**Crystals of space group Imm2: minimum direct gap and effective hole mass**

VASP calculations with PBE provided the minimum direct gap and effective hole mass of the 6 crystals of space group Imm2 in the table. Structural relaxation preceded these calculations and was performed with PBEsol. The mean atomic mass given in the table derives from the formula alone.

```
crystal      minimum direct gap (eV)  mean atomic mass (u)  hole mass (mₑ)
AlIn2SbP2                      0.360                  73.4             0.1
Al2Ga3Sb3P2                    0.385                  69.0             0.1
Si3Ge7                         0.855                  59.3             0.1
Al5As2P3                       1.474                  37.8             0.3
CsRbO2                         1.936                  62.6             1.8
Si2GeSnO8                      2.592                  31.3             1.3
```

The minimum direct gap ranges from 0.360 eV for AlIn2SbP2 to 2.592 eV for Si2GeSnO8. The minimum direct gap and the effective hole mass tend to increase together across the table. Although Si2GeSnO8 has a larger minimum direct gap than CsRbO2 (2.592 eV and 1.936 eV), its effective hole mass of 1.3 mₑ is smaller than the 1.8 mₑ of CsRbO2. The mean minimum direct gap is 0.740 eV for the 3 crystals that contain phosphorus and 1.794 eV for the rest.